**Computed band gap and lattice parameter a across crystals of space group P3m1 that contain sulfur**

Calculations with PBE+D3(BJ) in CP2K 2026.2 give the band gap and lattice parameter a shown here. The set holds 14 crystals of space group P3m1 that contain sulfur. Unlike the other values, the mean atomic mass is not computed. It is read off the formula.

| crystal | mean atomic mass (u) | band gap (eV) | a (Å) |
|---|---|---|---|
| Bi5SbS6 | 113 | 0.00 | 4.10 |
| Hg2TeS | 140 | 0.00 | 4.41 |
| Hg2SeS | 128 | 0.00 | 4.29 |
| GaTlSeS | 96 | 0.15 | 3.88 |
| LaAgSO | 74 | 0.19 | 4.18 |
| Ga4TeSeS2 | 69 | 0.28 | 3.78 |
| Sn2Se3S | 84 | 0.35 | 3.83 |
| Cd2SeS | 84 | 0.71 | 4.25 |
| Sn2SeS3 | 69 | 0.78 | 3.74 |
| Sn3SeS5 | 66 | 0.80 | 3.73 |
| Zn3Se2S | 64 | 1.36 | 3.94 |
| Zn8Se3S5 | 58 | 1.42 | 3.88 |
| Zn2SeS | 60 | 1.46 | 3.90 |
| Zn3SeS2 | 57 | 1.49 | 3.88 |

Look at band gap and mean atomic mass side by side. A larger band gap usually comes with a lower mean atomic mass. One exception is Cd2SeS compared with Ga4TeSeS2. The band gap of Cd2SeS is larger (0.71 eV against 0.28 eV). Its mean atomic mass, 84 u, is still higher than the 69 u of Ga4TeSeS2. Here is a group series: Zn2SeS 1.46 eV, Cd2SeS 0.71 eV, Hg2SeS 0.00 eV. The band gap decreases from each crystal to the next.

Keep in mind one limit. These calculations cannot tell whether every crystal here can be made. Some of them exist only on paper.